### Calculated effective electron mass and band gap for crystals that contain oxygen

For 10 crystals that contain oxygen, I give the effective electron mass and band gap below. These are calculated values, obtained with WC as implemented in FLEUR MaX-R8.1. All calculations start from structures relaxed with PBE. The mean atomic mass needs no calculation. It is fixed by the formula.

| crystal | structure | mean atomic mass (u) | electron mass (mₑ) | band gap (eV) |
|---|---|---|---|---|
| SrCaSn2O6 | P4/mmm | 46 | 0.187 | 1.09 |
| AlIn3O6 | R3 | 47 | 0.188 | 1.48 |
| MgZnO2 | P3m1 | 30 | 0.239 | 1.64 |
| SiPbO3 | cubic perovskite | 57 | 0.285 | 1.29 |
| ZrGeO4 | Cmmm | 38 | 0.347 | 1.22 |
| YAlO3 | cubic perovskite | 33 | 0.457 | 2.79 |
| Na2HgO2 | I4/mmm | 56 | 0.547 | 1.65 |
| BaTiO3 | cubic perovskite | 47 | 0.595 | 1.72 |
| ZrO2 | fluorite | 41 | 0.798 | 3.26 |
| Zr3HfO8 | Pmmm | 48 | 0.825 | 3.29 |

- The effective electron mass and the band gap tend to rise together in this table.
- ZrGeO4 and AlIn3O6 do not fit the tendency. With 0.347 mₑ against 0.188 mₑ, ZrGeO4 has the larger effective electron mass, while its band gap of 1.22 eV is smaller than the 1.48 eV of AlIn3O6.
- For band gap, the range runs from 1.09 eV for SrCaSn2O6 up to 3.29 eV for Zr3HfO8.